The distance to the site's neighbours, maximum gap near the Fermi level and change in volume per atom of 12 tin-doped crystals follow. They were calculated with the unnamed code, using r2SCAN.

| crystal | crystal structure | defect | mean distance to neighbours (Å) | max. gap near the Fermi level (eV) | change in volume (%) |
|---|---|---|---|---|---|
| Al3In3Sb5As | Pmm2 | Sn-doped, cell of 24 atoms | 2.80 | 0.239 | 1.012 |
| In2HgS4 | I4_1/amd | Sn-doped, cell of 28 atoms | 2.65 | 0.672 | 0.901 |
| CdP2 | Pna2_1 | Sn-doped, cell of 24 atoms | 2.50 | 0.966 | 3.164 |
| ScAl2In3N6 | P31m | Sn-doped, cell of 36 atoms | 2.08 | 1.612 | 0.486 |
| MgZn3O4 | Cm | Sn-doped, cell of 48 atoms | 2.20 | 1.052 | 2.032 |
| GeO2 | Pbcn | Sn-doped, cell of 24 atoms | 2.02 | 2.630 | 3.664 |
| ZnS | zinc blende | Sn-doped, cell of 32 atoms | 2.72 | 1.469 | 3.638 |
| ScNbO4 | P2/c | Sn-doped, cell of 48 atoms | 2.06 | 3.825 | 0.663 |
| Sc4In3N7 | C2/m | Sn-doped, cell of 28 atoms | 2.23 | 1.748 | -0.331 |
| AlInP2 | R3m | Sn-doped, cell of 52 atoms | 2.53 | 1.609 | 0.168 |
| SiGe3 | C2/m | Sn-doped, cell of 48 atoms | 2.58 | 0.539 | 1.285 |
| Hf2CN4 | P-3m1 | Sn-doped, cell of 28 atoms | 2.08 | 2.063 | 0.697 |

The maximum gap near the Fermi level is largest for Sn-doped ScNbO4, 3.825 eV, and smallest for Sn-doped Al3In3Sb5As, 0.239 eV. In most cases a larger distance to the site's neighbours goes with a smaller maximum gap near the Fermi level. This is a tendency, not a law.

An exception: Sn-doped ZnS has a larger distance to the site's neighbours than Sn-doped CdP2 (2.72 Å against 2.50 Å). Its maximum gap near the Fermi level is larger all the same (1.469 eV against 0.966 eV). A close distance to the site's neighbours does not imply a close maximum gap near the Fermi level. For Sn-doped ScAl2In3N6 the values are 2.08 Å and 1.612 eV. For Sn-doped ScNbO4 they are 2.06 Å and 3.825 eV. For the 3 crystals that contain oxygen, the maximum gap near the Fermi level averages 2.502 eV. The remaining crystals average 1.213 eV.